## Computed work function, surface energy and density of states near the Fermi level of selected films that contain tungsten

Using VASP at the PBE level, we calculated the work function, surface energy and density of states near the Fermi level of 8 films that contain tungsten. The values are listed below.

```json
[
  {"crystal": "W6Mo(11-20)", "crystal structure": "R-3", "film": "17.9 Å", "work function (eV)": 4.4, "surface energy (J/m²)": 3.5, "DOS within 0.2 eV of the Fermi level (states/eV per atom)": 0.6},
  {"crystal": "Tl2WCl6(110)", "crystal structure": "Fm-3m", "film": "14.2 Å", "work function (eV)": 4.6, "surface energy (J/m²)": 0.1, "DOS within 0.2 eV of the Fermi level (states/eV per atom)": 1.3},
  {"crystal": "WMoC(010)", "crystal structure": "Pna2_1", "film": "12.2 Å", "work function (eV)": 4.2, "surface energy (J/m²)": 3.0, "DOS within 0.2 eV of the Fermi level (states/eV per atom)": 0.6},
  {"crystal": "Ta2W2Mo(110)", "crystal structure": "I4mm", "film": "4.6 Å", "work function (eV)": 4.5, "surface energy (J/m²)": 2.9, "DOS within 0.2 eV of the Fermi level (states/eV per atom)": 1.4},
  {"crystal": "TiGa6W(010)", "crystal structure": "C2/m", "film": "3.8 Å", "work function (eV)": 4.0, "surface energy (J/m²)": 1.3, "DOS within 0.2 eV of the Fermi level (states/eV per atom)": 0.7},
  {"crystal": "NbW2Mo2(100)", "crystal structure": "C2/m", "film": "19.6 Å", "work function (eV)": 4.3, "surface energy (J/m²)": 3.4, "DOS within 0.2 eV of the Fermi level (states/eV per atom)": 0.6},
  {"crystal": "VWSi4(100)", "crystal structure": "C2/m", "film": "11.8 Å", "work function (eV)": 4.3, "surface energy (J/m²)": 2.3, "DOS within 0.2 eV of the Fermi level (states/eV per atom)": 0.6},
  {"crystal": "TiWN2(11-20)", "crystal structure": "P-3m1", "film": "8.6 Å", "work function (eV)": 3.5, "surface energy (J/m²)": 2.4, "DOS within 0.2 eV of the Fermi level (states/eV per atom)": 0.5}
]
```

If the crystals are compared in pairs, the one with the higher density of states near the Fermi level usually also has the larger work function. Compare TiGa6W(010) with W6Mo(11-20): TiGa6W(010) has the higher density of states near the Fermi level (0.7 states/eV per atom against 0.6 states/eV per atom) but the smaller work function (4.0 eV against 4.4 eV). The density of states near the Fermi level ranges from 0.5 states/eV per atom for TiWN2(11-20) to 1.4 states/eV per atom for Ta2W2Mo(110).